This table collects the calculated density of states near the Fermi level, change in volume per atom and substitution energy of 13 point defects in crystals that contain selenium. All values come from rev-vdW-DF2 calculations carried out in VASP.

```
crystal	crystal structure	defect	DOS within 0.4 eV of the Fermi level (states/eV per atom)	change in volume (%)	substitution energy (eV)
VSbSe4	P-6m2	Ti-doped, +2% biaxial strain in the (0001) plane, cell of 24 atoms	0.6	-0.475	-1.169
NbMoSe4	P-6m2	Cl-doped, cell of 24 atoms	0.3	0.024	-1.153
ZrPtSe2S2	P3m1	Y-doped, cell of 24 atoms	0.2	-0.890	-0.145
TiPtTe2Se2	P-3m1	Al-doped, cell of 24 atoms	0.6	0.918	0.009
Ta2Se	P4/nmm	Zr-doped, cell of 24 atoms	0.6	0.655	0.082
VSnSe2S2	P-3m1	In-doped, cell of 24 atoms	0.5	-2.638	0.261
ZrPt2Se6	P-3m1	P-doped, cell of 36 atoms	0.2	-1.044	0.553
PtSe2	CdI2 type	Cd-doped, cell of 27 atoms	0.3	1.294	0.567
TaMo3Se8	P-6m2	Br-doped, cell of 36 atoms	0.4	-0.151	0.861
NbMoTeSe3	P3m1	Fe-doped, cell of 24 atoms	0.3	-1.564	1.007
NbMoTe2Se2	P3m1	Al-doped, cell of 24 atoms	0.6	2.719	1.663
Pt3Te2Se2S2	P3m1	N-doped, cell of 36 atoms	0.3	-1.621	3.286
ZrWTe2Se2	P3m1	Sb-doped, cell of 24 atoms	0.4	0.504	3.293
```

There is no evident connection here between substitution energy and density of states near the Fermi level. The substitution energy ranges from −1.169 eV for Ti-doped VSbSe4 to 3.293 eV for Sb-doped ZrWTe2Se2. Averaged over the 5 crystals that contain tellurium, the substitution energy is 1.852 eV. For the others the mean is −0.018 eV. Defect energies refer to neutral defects, with atoms exchanged with the pure elements.